# Table of point defects in crystals that contain magnesium with density of states near the Fermi level, change in volume per atom and distance to the site's neighbours

Here are 11 point defects in crystals that contain magnesium with their density of states near the Fermi level, change in volume per atom and distance to the site's neighbours. These values come from PBE calculations run in VASP 6.6.1.

| crystal | crystal structure | defect | DOS within 0.4 eV of the Fermi level (states/eV per atom) | change in volume (%) | mean distance to neighbours (Å) |
|---|---|---|---|---|---|
| MgAl3B8 | P6/mmm | 3.12% C | 0.12 | -0.254 | 1.695 |
| Mg6SnPbO2 | Fm-3m | S-doped, cell of 30 atoms | 0.16 | 5.493 | 2.463 |
| MgZn | P6_3/mmc | 16.7% Al | 0.35 | 1.786 | 2.723 |
| MgCuAs | P4/nmm | Be-doped, cell of 24 atoms | 0.15 | -0.041 | 2.737 |
| MgIn3Pt2 | R3m | Au-doped, cell of 24 atoms | 0.38 | 0.897 | 2.844 |
| Mg3Au | P6_3/mmc | Cu-doped, cell of 32 atoms | 0.31 | -0.545 | 2.910 |
| Mg5In2 | C2/m | 12.5% Ga | 0.37 | -1.447 | 2.970 |
| Ca2Mg3Si | R-3m | Ga-doped, cell of 24 atoms | 0.63 | 1.126 | 3.023 |
| Mg7V | Fm-3m | 14.3% Na | 0.61 | 3.130 | 3.157 |
| MgIn | Cmmm | Cd-doped, −2% biaxial strain in the (110) plane, cell of 32 atoms | 0.41 | 0.205 | 3.214 |
| SrMg2 | P6_3/mmc | 8.33% Zr | 0.80 | -2.994 | 3.656 |

Of all the entries, MgAl3B8 with 3.12% C has the lowest density of states near the Fermi level (0.12 states/eV per atom), while SrMg2 with 8.33% Zr has the highest (0.80 states/eV per atom). There is a general tendency for the density of states near the Fermi level to be higher when the distance to the site's neighbours is larger, but it is a tendency, not a strict rule. For Cd-doped MgIn and Ga-doped Ca2Mg3Si, the distance to the site's neighbours is 3.214 Å and 3.023 Å, and the density of states near the Fermi level is 0.41 states/eV per atom and 0.63 states/eV per atom. Here the crystal with the larger distance to the site's neighbours has the lower density of states near the Fermi level, against the tendency.